### Crystals of space group Cm: mean nearest-neighbour distance, effective hole mass and effective electron mass

For 10 crystals of space group Cm, the mean nearest-neighbour distance, effective hole mass and effective electron mass were calculated in the unnamed plane-wave code at the PBEsol level and are listed in the table.

```
crystal	mean nearest-neighbour distance (Å)	hole mass (mₑ)	electron mass (mₑ)
Al3GaO6	1.800	3.7	0.348
Si4SnC5	1.905	0.6	0.294
MgZn4O5	1.966	0.6	0.185
MgZnO2	1.969	0.8	0.261
Lu3YO6	2.208	0.9	0.424
AlGa4SbAs3P	2.435	0.3	0.048
AlGaIn2As3P	2.453	0.1	0.040
Cd8Te6SeS	2.688	0.1	0.056
MgZnHgTe3	2.711	0.2	0.066
Sc2Pb2Te5	2.929	0.3	0.686
```

Sorting by effective hole mass roughly reverses the order by mean nearest-neighbour distance: a larger effective hole mass mostly goes with a smaller mean nearest-neighbour distance. Sc2Pb2Te5 and AlGaIn2As3P break the pattern. Sc2Pb2Te5 has the larger effective hole mass, 0.3 mₑ to 0.1 mₑ, but its mean nearest-neighbour distance is larger, 2.929 Å to 2.453 Å. Likewise, Lu3YO6 has a larger effective hole mass than Si4SnC5 (0.9 mₑ against 0.6 mₑ) but a mean nearest-neighbour distance that is larger (2.208 Å against 1.905 Å). At the two ends of the mean nearest-neighbour distance range are Sc2Pb2Te5, with 2.929 Å, and Al3GaO6, with 1.800 Å.

Calculations of this kind do not show whether all of these crystals can be made. Some exist only on paper.